## Crystals of space group P2/m: mean nearest-neighbour distance, degree of spin polarisation near the Fermi level and density

This entry collects mean nearest-neighbour distance, degree of spin polarisation near the Fermi level and density for 13 crystals of space group P2/m. None of the values is measured: I calculated all of them in SIESTA with LDA.

```
crystal,mean nearest-neighbour distance (Å),degree of spin polarisation (%),density (g/cm³)
NbCrTe4,2.693,3.75,7.304
VPtTe4,2.688,52.86,8.428
Co2Ag3Ru,2.567,51.96,10.888
MnGaSe2I,2.541,7.89,5.569
FeCo2Pt,2.530,45.18,13.119
MnGaSe2Br,2.522,17.57,5.344
CoNi2Pt,2.515,64.56,13.532
MnPdTe2Se2,2.512,30.67,7.334
MnGaSe2Cl,2.508,17.64,4.996
FePdTe2Se2,2.460,49.56,7.618
Co4NiCu2Ru,2.446,34.71,10.138
FeCo2Ni,2.430,28.32,9.465
Fe2CoNi,2.413,10.28,9.379
```

A higher density mostly goes with a higher degree of spin polarisation near the Fermi level in this table. Compare NbCrTe4 and MnGaSe2Cl. Although the density of NbCrTe4 (7.304 g/cm³) is higher than that of MnGaSe2Cl (4.996 g/cm³), the degree of spin polarisation near the Fermi level of NbCrTe4 (3.75 %) is lower than that of MnGaSe2Cl (17.64 %). In the series MnGaSe2Cl 17.64 %, MnGaSe2Br 17.57 %, MnGaSe2I 7.89 % a single element is replaced by the next one down its group each time, and each replacement lowers the degree of spin polarisation near the Fermi level.